For 13 crystals that contain palladium, the table gives the mean nearest-neighbour distance and degree of spin polarisation near the Fermi level as calculated with LDA in VASP.

| crystal | structure | mean nearest-neighbour distance (Å) | degree of spin polarisation (%) |
|---|---|---|---|
| MnFeCo3Pd3 | Pmmm | 2.5102 | 0 |
| Mn2FePd3 | Cmmm | 2.6116 | 12 |
| Fe2PdPt | Pmmm | 2.6256 | 30 |
| Fe3Pd | R-3m | 2.4894 | 40 |
| Fe2NiPdPt2 | Cm | 2.5891 | 41 |
| FePd6Sb | P4/mmm | 2.6940 | 43 |
| CoNi4PdPt2 | Pmmm | 2.5036 | 45 |
| FeHgPd2O4 | C2/m | 1.9358 | 46 |
| Fe3Pd4Pt | I4/mmm | 2.6139 | 53 |
| Mn2AuPd | Heusler | 2.6585 | 57 |
| Fe2Pd4SiGe | P4/mmm | 2.6163 | 67 |
| Fe4Co3Pd | Im-3m | 2.4442 | 75 |
| CoPd | CsCl type | 2.5296 | 81 |

At 2.6940 Å, the mean nearest-neighbour distance of FePd6Sb is the largest in the table. At 1.9358 Å, that of FeHgPd2O4 is the smallest. Across these crystals, mean nearest-neighbour distance and degree of spin polarisation near the Fermi level do not follow each other in any clear way. Compare MnFeCo3Pd3 and CoPd: nearly equal mean nearest-neighbour distance (2.5102 Å, 2.5296 Å), clearly different degree of spin polarisation near the Fermi level (0 %, 81 %).